### Calculated distance to the site's neighbours and change in volume per atom of point defects in crystals that contain tantalum

Below are the distance to the site's neighbours and change in volume per atom of 14 point defects in crystals that contain tantalum. All values come from calculations with MACE-MPA-0 in MACE.

| crystal | crystal structure | defect | mean distance to neighbours (Å) | change in volume (%) |
|---|---|---|---|---|
| TaCo2Rh | P4/mmm | 25% Ni | 2.61 | −1.59 |
| Ta2NbP3 | Amm2 | Ti-doped, cell of 30 atoms | 2.48 | −0.08 |
| Ca2Ta2O7 | Fd-3m | S-doped, cell of 44 atoms | 2.34 | 2.59 |
| Ti3TaSi4 | Pmmm | Zr-doped, cell of 32 atoms | 2.86 | 0.94 |
| LaYTa2O8 | P2 | Nb-doped, cell of 24 atoms | 2.06 | −0.17 |
| TiTaSi2 | R-3m | 14.3% Zr | 2.64 | 1.30 |
| ZrTaCN | P4/mmm | S-doped, cell of 32 atoms | 2.42 | 2.49 |
| Ta4SiC3 | P6_3/mmc | 16.7% As | 2.64 | 0.30 |
| KTaO3 | cubic perovskite | 14.3% Ba | 2.85 | 1.19 |
| TaW2Si6 | C2/m | Mn-doped, cell of 27 atoms | 2.57 | −1.31 |
| ScTaO4 | Cmmm | N-doped, −3% biaxial strain in the (100) plane, cell of 24 atoms | 1.97 | 0.51 |
| TaNb2Al12Mo | Pmmm | 8.33% Ge | 2.81 | −0.23 |
| Ta4CN | P-3m1 | O-doped, cell of 24 atoms | 2.24 | 0.22 |
| TiTa2O6 | C2/m | 4.17% N | 1.99 | −0.03 |

The change in volume per atom ranges from −1.59 % for TaCo2Rh with 25% Ni to 2.59 % for S-doped Ca2Ta2O7. In this table, the change in volume per atom and the distance to the site's neighbours show no clear relation to each other.